**Table of work function and density of states near the Fermi level for films with (001) faces**

We ran revPBE calculations in GPAW 26.7.0 for 13 films with (001) faces, and the table gives their work function and density of states near the Fermi level. The crystal structures had been relaxed with PBE before these calculations.

| crystal | crystal structure | film | work function (eV) | DOS within 0.2 eV of the Fermi level (states/eV per atom) |
|---|---|---|---|---|
| WGe2(001) | I4/mmm | 4.1 Å | 4.442 | 1.2 |
| FeCo2Ni2Pd(001) | – | 12 Å, Pd at the surface | 4.843 | 1.0 |
| CoMoSi(001) | Pnma | 10.4 Å | 4.290 | 0.9 |
| HfSi(001) | Pnma | 7.9 Å | 3.921 | 0.7 |
| MnB(001) | Pnma | 8.2 Å | 4.684 | 0.6 |
| TiSi2(001) | Fddd | 10.7 Å | 3.599 | 0.6 |
| IrSi(001) | Pnma | 9.5 Å | 4.662 | 0.5 |
| TiN(001) | rock salt | 8.5 Å | 2.616 | 0.5 |
| Nb4AlTe8(001) | F-43m | 11.2 Å | 4.652 | 0.5 |
| SnP(001) | rock salt | 11.2 Å | 4.373 | 0.4 |
| Cu2As(001) | P4/nmm | 11.9 Å | 4.597 | 0.4 |
| AuSb2(001) | Pa-3 | 13.6 Å | 4.112 | 0.4 |
| YSb(001) | rock salt | 15.5 Å | 4.004 | 0.1 |

The density of states near the Fermi level ranges from 0.1 states/eV per atom for YSb(001) up to 1.2 states/eV per atom for WGe2(001). Sorting the crystals by density of states near the Fermi level leaves the work functions without a clear trend.